We use VASP 6.6.1 to calculate, with PBE, the volumes per atom of 17 crystals that contain cadmium. The table collects the results. The formula fixes the mean atomic mass, so no calculation enters it.

```json
[
  {"crystal": "Cd2Pb2Te2SeS (P1)", "mean atomic mass (u)": 125.68, "volume per atom (Å³)": 30.53},
  {"crystal": "Li4Cd2PdSn (P4/mmm)", "mean atomic mass (u)": 59.71, "volume per atom (Å³)": 17.14},
  {"crystal": "V2CdP4O14 (P-1)", "mean atomic mass (u)": 26.77, "volume per atom (Å³)": 12.39},
  {"crystal": "CdSnN2 (P3m1)", "mean atomic mass (u)": 64.78, "volume per atom (Å³)": 16.41},
  {"crystal": "Zn3Cd2TeS4 (R3m)", "mean atomic mass (u)": 67.68, "volume per atom (Å³)": 24.19},
  {"crystal": "Dy2CdFe2Sn3 (Cmcm)", "mean atomic mass (u)": 113.15, "volume per atom (Å³)": 22.27},
  {"crystal": "Cd2SbCl (R-3m)", "mean atomic mass (u)": 95.51, "volume per atom (Å³)": 27.77},
  {"crystal": "Cd2Hg2SeS3 (P3m1)", "mean atomic mass (u)": 100.14, "volume per atom (Å³)": 27.50},
  {"crystal": "Mg2ZnCdSe4 (P-42m)", "mean atomic mass (u)": 67.79, "volume per atom (Å³)": 26.73},
  {"crystal": "CdPbSe2 (I4/mcm)", "mean atomic mass (u)": 119.39, "volume per atom (Å³)": 25.93},
  {"crystal": "LaCdGe (P-6m2)", "mean atomic mass (u)": 107.98, "volume per atom (Å³)": 26.18},
  {"crystal": "NaGaCd2 (F-43m)", "mean atomic mass (u)": 79.38, "volume per atom (Å³)": 22.50},
  {"crystal": "Mg14AlCd (P-6m2)", "mean atomic mass (u)": 29.98, "volume per atom (Å³)": 22.14},
  {"crystal": "CdPtPb (P4/nmm)", "mean atomic mass (u)": 171.56, "volume per atom (Å³)": 24.40},
  {"crystal": "CdCo4PbB4 (Cmmm)", "mean atomic mass (u)": 59.86, "volume per atom (Å³)": 11.23},
  {"crystal": "Mg2CdSnO4 (P4mm)", "mean atomic mass (u)": 42.97, "volume per atom (Å³)": 15.25},
  {"crystal": "ZnCd3Te2Se2 (Fmm2)", "mean atomic mass (u)": 101.97, "volume per atom (Å³)": 31.19}
]
```

On the whole, the crystals with the larger volume per atom also have the higher mean atomic mass. Compare Mg2ZnCdSe4 and Dy2CdFe2Sn3. The volume per atom of Mg2ZnCdSe4 is larger, 26.73 Å³ against 22.27 Å³, but its mean atomic mass is lower: 67.79 u against 113.15 u. If we take the 5 crystals that contain selenium, their volume per atom averages 28.38 Å³. The rest average 20.16 Å³. We expect PBE to give slightly larger volumes than measurement, and hence slightly lower densities.